# Calculated elastic constant C12 and mean nearest-neighbour distance of crystals of space group P-4m2

Listed below are 11 crystals of space group P-4m2 together with their elastic constant C12 and mean nearest-neighbour distance. These values were obtained from calculations with PBEsol performed in VASP 6.6.1.

```
crystal      C12 (GPa)  mean nearest-neighbour distance (Å)
MgCuO2             188                                 1.95
GaInN2              60                                 2.01
Zr3HfO8            229                                 2.07
Pt2BrN              80                                 2.16
Cd2SeO              75                                 2.38
CdSnP2              32                                 2.53
In4Sb3N             49                                 2.61
ZrTiPd2Sn2          82                                 2.69
In4Sb3P             23                                 2.73
In4Sb3As            22                                 2.76
In3AuSb2Te2         26                                 2.77
```

The elastic constant C12 and the mean nearest-neighbour distance tended to move in opposite directions: where the elastic constant C12 was higher, the mean nearest-neighbour distance was usually smaller. This did not hold for ZrTiPd2Sn2 and GaInN2. The elastic constant C12 of ZrTiPd2Sn2, 82 GPa, exceeded that of GaInN2, 60 GPa, but the mean nearest-neighbour distance of ZrTiPd2Sn2 was larger, at 2.69 Å against 2.01 Å. Averaged over the 3 crystals that contain oxygen, the elastic constant C12 was 164 GPa, compared with 47 GPa for the remaining crystals.